## Table: minimum direct gaps of crystals that contain tellurium

Listed below are the minimum direct gaps of 10 crystals that contain tellurium, as calculated with PBEsol in GPAW 26.7.0. Before these calculations, all structures were relaxed with HSE06. No calculation is involved in the mean atomic mass. It is fixed by the formula.

```
crystal,mean atomic mass (u),minimum direct gap (eV)
BeTe (zinc blende),68,3.655
TeO2 (P4_12_12),53,2.883
GaBiTeO6 (P312),56,2.452
Zn2BeTeSe2 (P3m1),71,1.259
ZnTe (zinc blende),96,1.110
CdTe (zinc blende),120,0.588
AuSbTe (C2/c),149,0.467
ZnTe (P6_422),96,0.388
Cu2HgSiTeSeS2 (Cm),78,0.267
CdCuAgSiTe4 (I-4),103,0.212
```

BeTe has the largest minimum direct gap of all entries (3.655 eV), while CdCuAgSiTe4 has the smallest (0.212 eV). In most cases, the crystal with the larger minimum direct gap has the lower mean atomic mass. This does not hold for CdTe and Cu2HgSiTeSeS2. The minimum direct gap of CdTe is larger (0.588 eV against 0.267 eV), but its mean atomic mass of 120 u is higher than the 78 u of Cu2HgSiTeSeS2.